For 8 crystals that contain gallium, the band gap, Young's modulus and longitudinal speed of sound given here come from r2SCAN calculations run in the unnamed code.

```
crystal         structure  band gap (eV)  Young's modulus (GPa)  longitudinal speed of sound (km/s)
GaInTe3               R32          0.000                  24.13                               3.143
AlGa2Cd3Bi3Te3         Cm          0.000                  50.11                               3.275
Ga2CuAgSe4            I-4          0.575                  64.25                               4.143
AlGa2Sb3            I-4m2          0.782                  84.16                               4.429
AlGaAu               R-3m          0.000                  90.02                               4.144
AlGaBSb3             Imm2          0.215                 102.24                               4.814
Al3Ga2InAs6          P31m          1.271                 104.70                               5.263
Ga6P5N               P31m          1.056                 154.65                               6.427
```

The band gap tends to follow the longitudinal speed of sound: a higher longitudinal speed of sound usually comes with a larger band gap. The tendency does not hold for AlGaAu and Ga2CuAgSe4. With a higher longitudinal speed of sound (4.144 km/s against 4.143 km/s), AlGaAu still has a smaller band gap (0.000 eV against 0.575 eV). A close longitudinal speed of sound, 4.143 km/s against 4.144 km/s, does not give Ga2CuAgSe4 and AlGaAu a close band gap, which is 0.575 eV against 0.000 eV.